# Point defects in crystals that contain silicon: maximum atomic spin moment and gap between filled and empty levels

For 14 point defects in crystals that contain silicon, the maximum atomic spin moment and gap between filled and empty levels were calculated with PBEsol, using Quantum ESPRESSO 7.5, and are given in the following table.

```
crystal     crystal structure                                                                 defect  max. spin moment of an atom (μB)  gap between filled and empty levels (eV)
Ge2SiN4                P2_1/m                                           Si vacancy, cell of 27 atoms                              0.62                                     0.000
SiGe2SnO8                Cmmm                                           Ge vacancy, cell of 23 atoms                              0.47                                     0.000
MgSiN2                 Pna2_1                                             Cu-doped, cell of 32 atoms                              0.45                                     0.000
CoSi                    P2_13                                                               12.5% Fe                              0.40                                     0.000
CaTiSiO5                 C2/c                                           Ca vacancy, cell of 31 atoms                              0.39                                     0.192
Zn4SiGeO8                P3m1                                              N-doped, cell of 28 atoms                              0.33                                     0.000
SiGeN2O                    Cm                                              P-doped, cell of 30 atoms                              0.32                                     0.875
SiO2                       P1                                                               12.5% Bi                              0.24                                     0.502
Tl2SiF6                 Fm-3m                                             Pb-doped, cell of 36 atoms                              0.19                                     0.284
Li2CdSiO4                C2/m  Li vacancy, −2.4% biaxial strain in the (001) plane, cell of 23 atoms                              0.17                                     0.000
Si3Ge3N8                   R3                                              O-doped, cell of 28 atoms                              0.10                                     0.000
Zr3Si3N8                   R3                             N vacancy (next to 1 Si), cell of 27 atoms                              0.10                                     0.310
ZnCdSiGeO6                 R3                                             Ga-doped, cell of 40 atoms                              0.08                                     0.000
Si3N4                  P6_3/m                              N vacancy (site 1 of 2), cell of 41 atoms                              0.05                                     0.000
```

Within this table, the gap between filled and empty levels and the maximum atomic spin moment show no clear relation. The maximum atomic spin moment ranges from 0.05 μB for the N vacancy in Si3N4 to 0.62 μB for the Si vacancy in Ge2SiN4.